### Crystals of space group R3m and their effective electron mass, mean nearest-neighbour distance, effective hole mass and Young's modulus

This table holds calculated values for 10 crystals of space group R3m. It gives their effective electron mass, mean nearest-neighbour distance, effective hole mass and Young's modulus. PBE+D3 in CP2K was used.

```
crystal,electron mass (mₑ),mean nearest-neighbour distance (Å),hole mass (mₑ),Young's modulus (GPa)
HgPbSe2,0.9,2.73,0.5,11.88
AuSbSeS,0.2,2.44,0.5,16.37
In2SeS,0.1,2.61,0.2,39.28
Al2TeSe,0.4,2.56,0.4,41.36
GaInS2,0.2,2.45,0.3,49.53
BiSb3S6,0.2,2.75,0.3,54.65
Al2SbAs,0.1,2.53,0.2,87.14
AlBSbAs,0.3,2.25,0.2,133.72
GaBSbAs,0.3,2.24,0.1,137.12
ZnSiN2,0.2,1.78,0.6,225.60
```

The Young's modulus ranges from 11.88 GPa for HgPbSe2 to 225.60 GPa for ZnSiN2. The mean nearest-neighbour distance and the Young's modulus tend to move in opposite directions. A larger mean nearest-neighbour distance mostly goes with a lower Young's modulus. One exception is BiSb3S6. It has a larger mean nearest-neighbour distance than AuSbSeS (2.75 Å against 2.44 Å), but a higher Young's modulus (54.65 GPa against 16.37 GPa). The mean Young's modulus is 27.22 GPa for the crystals that contain selenium. There are 4 of them. The mean for all other crystals is 114.63 GPa.